For 15 crystals that contain gallium I calculated the mean nearest-neighbour distance and density with PBE, using GPAW 26.7.0, and the following table sets out the results. The column with the mean atomic mass needs no calculation, since the formula already fixes it.

```
crystal     structure  mean atomic mass (u)  mean nearest-neighbour distance (Å)  density (g/cm³)
ScGaN2            R3m                  35.7                               2.0271            4.425
Al2GaP3          P3m1                  36.1                               2.3874            2.847
Sc3GaN          Pm-3m                  43.7                               2.3740            4.306
Al3Ga2Ni5      P4/mmm                  51.4                               2.5135            6.962
Al5GaAs6           Cm                  54.5                               2.4814            3.827
AlGa2As2N       I-4m2                  55.0                               2.2792            4.744
LuGaO3       P6_3/mmc                  58.5                               2.1258            7.300
GaInS2           I222                  62.2                               2.5729            4.301
AlGa3SbAs3        R3m                  72.8                               2.5256            4.771
Li2Ga4PtRh       R-3m                  73.8                               2.6362            8.453
Ga2InSbAs2         Cm                  87.6                               2.5564            5.263
LaGa3Pd2       P6/mmm                  93.5                               2.7624            8.232
GaTlAsP          Pmm2                  95.0                               2.5122            6.052
GaIn3Te4         I422                 115.6                               3.0306            5.994
GaBi        NiAs type                 139.4                               3.0135            8.570
```

- If I compare two crystals from the table, the one with the higher mean atomic mass more often than not has the larger mean nearest-neighbour distance.
- I would point to GaTlAsP and GaInS2 as a case that goes against this. Although GaTlAsP has the higher mean atomic mass (95.0 u, compared with 62.2 u), its mean nearest-neighbour distance (2.5122 Å) is smaller than that of GaInS2 (2.5729 Å).
- Of the crystals in the table, GaIn3Te4 has the largest mean nearest-neighbour distance (3.0306 Å) and ScGaN2 the smallest (2.0271 Å).